# Density and volume per atom of crystals of three elements

We use Quantum ESPRESSO with PBE to calculate the density and volume per atom of 7 crystals of three elements. The table shows the results. The mean atomic mass does not come from the calculations. It follows directly from the chemical formula.

| crystal | structure | mean atomic mass (u) | density (g/cm³) | volume per atom (Å³) |
|---|---|---|---|---|
| Hf3Ti4N7 | Immm | 58.93 | 9.221 | 10.612 |
| TiTa3C4 | Pmmm | 79.85 | 12.094 | 10.963 |
| Hf3TiO8 | Amm2 | 59.28 | 8.920 | 11.035 |
| Co3Ni2Si10 | C2/m | 38.34 | 4.913 | 12.958 |
| CrW3O12 | Pmmm | 49.72 | 6.136 | 13.454 |
| HfTiSi4 | Amm2 | 56.45 | 6.085 | 15.404 |
| MgCd2Ag3 | P-3m1 | 95.46 | 8.337 | 19.012 |

The mean atomic mass and the density mostly rise together: a higher mean atomic mass usually comes with a higher density. Compared with Hf3Ti4N7, MgCd2Ag3 goes against the trend. It has a higher mean atomic mass, 95.46 u instead of 58.93 u, and still its density of 8.337 g/cm³ is lower than the 9.221 g/cm³ of Hf3Ti4N7. Why is MgCd2Ag3 less dense than Hf3Ti4N7 when its atoms are heavier? Each atom in MgCd2Ag3 takes up 19.012 Å³, while in Hf3Ti4N7 it takes up 10.612 Å³. With density given by mean atomic mass over volume per atom, the larger volume wins.